### Density of states near the Fermi level and mean nearest-neighbour distance for crystals of four elements

Here we look at 11 crystals of four elements. Their density of states near the Fermi level and mean nearest-neighbour distance were calculated with PBEsol, using the unnamed plane-wave code, and are collected in the table.

```
crystal	DOS within 0.2 eV of the Fermi level (states/eV per atom)	mean nearest-neighbour distance (Å)
La2Al2GaAs (Imm2)	0.2	2.72
ZrAlCN (P4/mmm)	0.2	2.21
In4PIO4 (C2/m)	0.3	2.27
AlRuBi2O6 (P4/mmm)	0.4	2.05
HfTaMoC3 (P3m1)	0.4	2.21
Ni2CuAuSn4 (P2/m)	0.4	2.57
KSrTi2O6 (P4/mmm)	0.4	2.11
NiAuSn6Bi2 (C2)	0.5	2.74
TiNbRhMo (F-43m)	0.5	2.71
Ti2VMo2N5 (R3m)	0.5	2.08
HfNbMoC (P-6m2)	0.8	2.36
```

Comparing the mean nearest-neighbour distance and the density of states near the Fermi level column, we find no clear trend between them. Looking down the mean nearest-neighbour distance column, the largest value belongs to NiAuSn6Bi2 (2.74 Å) and the smallest to AlRuBi2O6 (2.05 Å).